Each of the 7 point defects in crystals that contain cobalt in the table was calculated with PBEsol in Quantum ESPRESSO 7.5, and the columns give the density of states near the Fermi level and outward shift of the neighbours that came out.

```json
[
  {"crystal": "MnGaCo2", "crystal structure": "Heusler", "defect": "Ga-on-Co antisite, cell of 32 atoms", "DOS within 0.4 eV of the Fermi level (states/eV per atom)": 0.68, "mean outward shift of neighbours (Å)": 0.1},
  {"crystal": "Co3NiSi8", "crystal structure": "Cmmm", "defect": "Ni-on-Co antisite (site 2 of 2), cell of 24 atoms", "DOS within 0.4 eV of the Fermi level (states/eV per atom)": 0.22, "mean outward shift of neighbours (Å)": 0.0},
  {"crystal": "TiNbCo4", "crystal structure": "F-43m", "defect": "Nb-on-Ti antisite, cell of 24 atoms", "DOS within 0.4 eV of the Fermi level (states/eV per atom)": 1.44, "mean outward shift of neighbours (Å)": 0.0},
  {"crystal": "FeCo2Ni", "crystal structure": "I-4m2", "defect": "Co vacancy (site 1 of 2), cell of 31 atoms", "DOS within 0.4 eV of the Fermi level (states/eV per atom)": 0.98, "mean outward shift of neighbours (Å)": 0.0},
  {"crystal": "Zn11Co2", "crystal structure": "I-43m", "defect": "Co-on-Zn antisite (site 1 of 3), cell of 26 atoms", "DOS within 0.4 eV of the Fermi level (states/eV per atom)": 0.49, "mean outward shift of neighbours (Å)": -0.1},
  {"crystal": "CoNiSi4", "crystal structure": "P4/mmm", "defect": "Ni vacancy, cell of 23 atoms", "DOS within 0.4 eV of the Fermi level (states/eV per atom)": 0.24, "mean outward shift of neighbours (Å)": -0.1},
  {"crystal": "TiCo2", "crystal structure": "cubic Laves", "defect": "Co vacancy, cell of 23 atoms", "DOS within 0.4 eV of the Fermi level (states/eV per atom)": 1.41, "mean outward shift of neighbours (Å)": -0.1}
]
```

The Nb-on-Ti antisite in TiNbCo4 has the highest density of states near the Fermi level in the table, at 1.44 states/eV per atom, and the Ni-on-Co antisite in Co3NiSi8 has the lowest density of states near the Fermi level, at 0.22 states/eV per atom. We looked for a trend between the density of states near the Fermi level and the outward shift of the neighbours here and found none worth stating.